Computed density of states near the Fermi level, change in volume per atom and distance to the site's neighbours across point defects in crystals that contain gold

For 14 point defects in crystals that contain gold, the density of states near the Fermi level, change in volume per atom and distance to the site's neighbours were calculated with r2SCAN using the unnamed plane-wave code, and the table gives the results.

```
crystal,crystal structure,defect,DOS within 0.4 eV of the Fermi level (states/eV per atom),change in volume (%),mean distance to neighbours (Å)
Ta3Au,Pm-3n,"V-doped, cell of 32 atoms",1.0,-0.68,3.003
ThAu,Cmcm,"Zr-doped, cell of 24 atoms",0.9,-1.83,2.967
Nb3Au2,I4/mmm,"V-doped, cell of 25 atoms",0.6,-1.01,3.001
V2AuPdS4,P-3m1,"Mn-doped, cell of 32 atoms",0.4,-0.79,2.296
NbAu2,P6/mmm,"V-doped, cell of 27 atoms",0.4,-0.20,2.982
In2Au,antifluorite,12.5% Ag,0.4,-1.68,2.850
AuSn,NiAs type,12.5% Si,0.3,-2.90,2.644
CuAuSn2,P312,11.1% Ag,0.3,1.13,2.867
CuAu3Sn4,P-3m1,"In-doped, cell of 32 atoms",0.3,-0.51,2.810
CaAu2Ge2,I4/mmm,"Sb-doped, cell of 25 atoms",0.3,2.44,2.833
Ag3Au,I4/mmm,"In-doped, cell of 32 atoms",0.3,0.76,2.934
SrAuSi3,I4mm,"Pd-doped, +0.75% biaxial strain in the (001) plane, cell of 45 atoms",0.2,-0.07,2.443
Zn5Au,P-62m,6.67% Al,0.2,1.76,2.765
Li2AuP,P6_3/mmc,25% Mg,0.1,1.70,2.568
```

Where the change in volume per atom is larger, the density of states near the Fermi level is usually lower. V-doped Ta3Au and AuSn with 12.5% Si run against this tendency: V-doped Ta3Au has the larger change in volume per atom (−0.68 % against −2.90 %), yet its density of states near the Fermi level is higher, 1.0 states/eV per atom against 0.3 states/eV per atom. Of all entries, Sb-doped CaAu2Ge2 reaches the largest change in volume per atom (2.44 %) and AuSn with 12.5% Si the smallest (−2.90 %).